Calculated work function, density of states near the Fermi level and mean nearest-neighbour distance of films that contain rhenium

Here you will find 10 films that contain rhenium, each with its work function, density of states near the Fermi level and mean nearest-neighbour distance. None of these values are measured. They come from PBE calculations run in GPAW 26.7.0.

| crystal | crystal structure | film | work function (eV) | DOS within 0.2 eV of the Fermi level (states/eV per atom) | mean nearest-neighbour distance (Å) |
|---|---|---|---|---|---|
| Co2ReWP2(100) | Pmn2_1 | 3.8 Å | 4.9 | 1.11 | 2.2908 |
| Re2SiGe(100) | P2_1 | 14.6 Å | 4.5 | 0.69 | 2.4723 |
| VReSi4(100) | C2/m | 11.6 Å | 4.5 | 0.56 | 2.5340 |
| TaReSi4(110) | C2/m | 9.0 Å | 4.9 | 0.42 | 2.5432 |
| NbReSi4(100) | C2/m | 15.9 Å | 5.1 | 0.40 | 2.5486 |
| Ru3Re(0001) | P6_3/mmc | 8.7 Å | 4.9 | 1.24 | 2.5680 |
| Mn3Pt5Re2Sb5(110) | – | 11 Å, Re at the surface | 4.7 | 0.50 | 2.6464 |
| TiRe(010) | Cmmm | 13.7 Å | 4.8 | 1.18 | 2.6484 |
| TiTaRe2(110) | Heusler | 6.7 Å | 4.7 | 1.17 | 2.6897 |
| ReTe2(001) | Pa-3 | 6.5 Å | 4.0 | 0.58 | 2.7023 |

In this table the mean nearest-neighbour distance and the density of states near the Fermi level show no clear relation. Averaging the density of states near the Fermi level over the 4 crystals that contain silicon gives 0.52 states/eV per atom. The same average over the other crystals gives 0.96 states/eV per atom. The highest density of states near the Fermi level here is that of Ru3Re(0001), 1.24 states/eV per atom, and the lowest is that of NbReSi4(100), 0.40 states/eV per atom.